**Maximum gap near the Fermi level and maximum atomic spin moment of point defects in crystals that contain nitrogen**

A table of 12 point defects in crystals that contain nitrogen is given below, with the maximum gap near the Fermi level and maximum atomic spin moment of each. These quantities were computed with HSE06, and VASP 6.6.1 was used for the calculations.

```
crystal       crystal structure                                      defect  max. gap near the Fermi level (eV)  max. spin moment of an atom (μB)
Si3N4                      P31c                  Ag-doped, cell of 56 atoms                               3.730                             0.321
SiC2N4                    Pn-3m                  Ga-doped, cell of 56 atoms                               3.661                             0.330
BN                     wurtzite                  Ni-doped, cell of 72 atoms                               3.239                             1.822
LiH3C3N3ClO3                R3m                 H vacancy, cell of 27 atoms                               2.910                             0.425
SiN2                       Pa-3                  Se-doped, cell of 24 atoms                               2.800                             0.312
Si2SnN4                      Cc                   C-doped, cell of 28 atoms                               2.352                             0.396
Ga2B3N5                      Cm   N vacancy (site 2 of 5), cell of 29 atoms                               1.804                             0.168
Si5SnN8                      Pm   N vacancy (site 4 of 8), cell of 27 atoms                               1.623                             0.209
Si5GeN8                     I-4  N vacancy (next to 3 Si), cell of 27 atoms                               1.547                             0.219
Si3Sn3N8                     C2   N vacancy (site 1 of 4), cell of 27 atoms                               1.263                             0.146
ZrZnN2                     P3m1                  Ge-doped, cell of 36 atoms                               0.957                             0.308
Mg3BN3                   P4/mmm                   C-doped, cell of 56 atoms                               0.646                             0.291
```

In general, the maximum atomic spin moment tends to be larger where the maximum gap near the Fermi level is larger. This is a tendency, not a strict rule. The trend does not hold everywhere. Compared with Ge-doped ZrZnN2, the N vacancy in Ga2B3N5 has a larger maximum gap near the Fermi level (1.804 eV against 0.957 eV), but its maximum atomic spin moment is smaller (0.168 μB against 0.308 μB).